Here are 11 crystals that contain manganese. The bulk modulus, shear modulus and formation energy in each row come from MACE-MPA-0 calculations run in MACE 0.3.16. Calculations of this kind do not show whether all of these crystals can be made, and some of them exist only on paper.

| crystal | structure | bulk modulus (GPa) | shear modulus (GPa) | formation energy (eV/atom) |
|---|---|---|---|---|
| MnAsS | Pnma | 28 | 9.68 | -0.2575 |
| MnCuAg2 | P4/mmm | 97 | 29.92 | 0.1839 |
| MgMn2Ir | Ama2 | 100 | 40.25 | -0.0277 |
| Mn2ReSnC | P4/mmm | 133 | 63.56 | 0.0667 |
| MnAl5Co2Ni2 | P4/mmm | 153 | 81.83 | -0.5611 |
| TaMnFe4 | P-6m2 | 154 | 82.41 | -0.0875 |
| MnFePdPt | Cmmm | 157 | 63.05 | -0.1391 |
| MnMoSi2 | P2_1 | 159 | 95.80 | -0.4070 |
| MnRhP4 | P2/m | 173 | 109.07 | -0.5672 |
| MnFeNi3PdPt2 | Amm2 | 198 | 88.97 | -0.2043 |
| Mn3AlIr4 | Im-3m | 251 | 83.14 | -0.4026 |

Crystals with a higher bulk modulus mostly have a higher shear modulus too. Compare MnFePdPt and MnAl5Co2Ni2. The bulk modulus of MnFePdPt is higher, 157 GPa against 153 GPa, but its shear modulus is lower: 63.05 GPa against 81.83 GPa. Mn3AlIr4 and MnMoSi2 also break the tendency. Mn3AlIr4 has the higher bulk modulus of the two, 251 GPa against 159 GPa, while its shear modulus of 83.14 GPa is lower than the 95.80 GPa of MnMoSi2. The shear modulus ranges from 9.68 GPa for MnAsS up to 109.07 GPa for MnRhP4.